The following table holds calculated minimum direct gap and density for 10 crystals of space group C2/c. The calculations used optB88-vdW and were run in CP2K.

| crystal | minimum direct gap (eV) | density (g/cm³) |
|---|---|---|
| TiCl4 | 2.33 | 2.58 |
| SnCl4 | 1.74 | 3.22 |
| KVSe2 | 0.39 | 3.67 |
| GeO2 | 3.44 | 3.87 |
| HfCl4 | 3.77 | 4.05 |
| V2O5 | 1.44 | 4.16 |
| SnO2 | 0.97 | 5.00 |
| Nb2O5 | 2.68 | 5.14 |
| PdP2 | 0.74 | 5.40 |
| Ta2O5 | 3.42 | 8.79 |

The table shows no clear relation between density and minimum direct gap. The series V2O5 1.44 eV, Nb2O5 2.68 eV, Ta2O5 3.42 eV replaces one element by the next one down its group, and each replacement raises the minimum direct gap. No crystal here exceeds HfCl4 in minimum direct gap, and none falls below KVSe2.